For this table we took 7 point defects in crystals that contain oxygen and ran revPBE calculations in SIESTA to get their maximum atomic spin moment and maximum gap near the Fermi level. The geometries came from an earlier relaxation with PBEsol.

| crystal | crystal structure | defect | max. spin moment of an atom (μB) | max. gap near the Fermi level (eV) |
|---|---|---|---|---|
| SrTiO3 | cubic perovskite | 16.7% N | 0.719 | 0.7 |
| MgNb2O6 | P-42_1m | Ir-doped, cell of 36 atoms | 0.973 | 0.9 |
| BaSrTi2O6 | Cm | Ti vacancy (site 1 of 2), cell of 29 atoms | 0.688 | 1.7 |
| BaZrO3 | I4/mcm | 16.7% N | 0.805 | 1.7 |
| LaYH2O4 | Pm | H interstitial, cell of 33 atoms | 0.379 | 2.9 |
| Zr3HfO8 | Amm2 | La-doped, cell of 24 atoms | 0.124 | 4.0 |
| LuBO3 | R-3c | 16.7% Zn | 0.176 | 4.7 |

When we lined up maximum atomic spin moment against maximum gap near the Fermi level, the crystals with a larger maximum atomic spin moment mostly had a smaller maximum gap near the Fermi level, though not in every case. An exception we marked was Ir-doped MgNb2O6. Its maximum atomic spin moment of 0.973 μB was larger than the 0.719 μB of SrTiO3 with 16.7% N, but its maximum gap near the Fermi level of 0.9 eV came out larger than the 0.7 eV of SrTiO3 with 16.7% N.